### Formation energy, band gap, volume per atom and density of crystals of space group C2

For 16 crystals of space group C2, the table gives the formation energy, band gap, volume per atom and density as calculated with LDA in CP2K 2026.2. With LDA, calculated band gaps usually come out smaller than the measured values. These results say nothing about whether every crystal listed can actually be made. Some are known only on paper.

| crystal | formation energy (eV/atom) | band gap (eV) | volume per atom (Å³) | density (g/cm³) |
|---|---|---|---|---|
| In4N3F3 | −1.09 | 0.0 | 13.77 | 6.7 |
| Zn2Sn2SbP3 | −0.12 | 0.4 | 23.51 | 5.1 |
| Sc4N3F3 | −2.83 | 1.8 | 12.22 | 3.8 |
| Ga4N3F3 | −1.37 | 1.3 | 10.55 | 5.9 |
| Sn4Pb6Te6SeS3 | −0.37 | 0.0 | 28.74 | 7.7 |
| CaMg5N4 | −0.86 | 1.1 | 12.76 | 2.8 |
| Ga2In4Sb3As2P | −0.17 | 0.0 | 27.98 | 5.7 |
| Al3BiO6 | −2.65 | 3.5 | 13.29 | 4.8 |
| SiC3O8 | −1.59 | 6.7 | 8.30 | 3.2 |
| V2ZnCdO7 | −2.19 | 2.3 | 12.52 | 4.7 |
| Mg5Al3 | 0.06 | 0.0 | 19.74 | 2.1 |
| Ga2In4Sb3As3 | −0.17 | 0.0 | 28.54 | 5.8 |
| Al4N3F3 | −2.27 | 3.2 | 9.43 | 3.6 |
| Ge2CO6 | −1.66 | 4.1 | 10.60 | 4.4 |
| In5As3P2 | −0.21 | 0.0 | 26.51 | 5.4 |
| Sn4Pb6Te6Se3S | −0.37 | 0.0 | 29.19 | 7.8 |

For the volume per atom, the extremes are Sn4Pb6Te6Se3S at 29.19 Å³ and SiC3O8 at 8.30 Å³. In most cases, a crystal with a larger volume per atom has a smaller band gap. Al3BiO6 goes against this tendency. Its volume per atom is larger than that of Ga4N3F3 (13.29 Å³ against 10.55 Å³), yet its band gap, 3.5 eV, is larger than the 1.3 eV of Ga4N3F3. Similar volume per atom does not mean similar band gap. For Ga4N3F3 and Ge2CO6 the volume per atom is 10.55 Å³ and 10.60 Å³, the band gap 1.3 eV and 4.1 eV. Grouping the crystals helps here: the 3 that contain arsenic have a mean volume per atom of 27.68 Å³, the rest a mean of 15.74 Å³. For Al4N3F3 9.43 Å³, Ga4N3F3 10.55 Å³, In4N3F3 13.77 Å³, where a single element moves down its group, the volume per atom rises every time.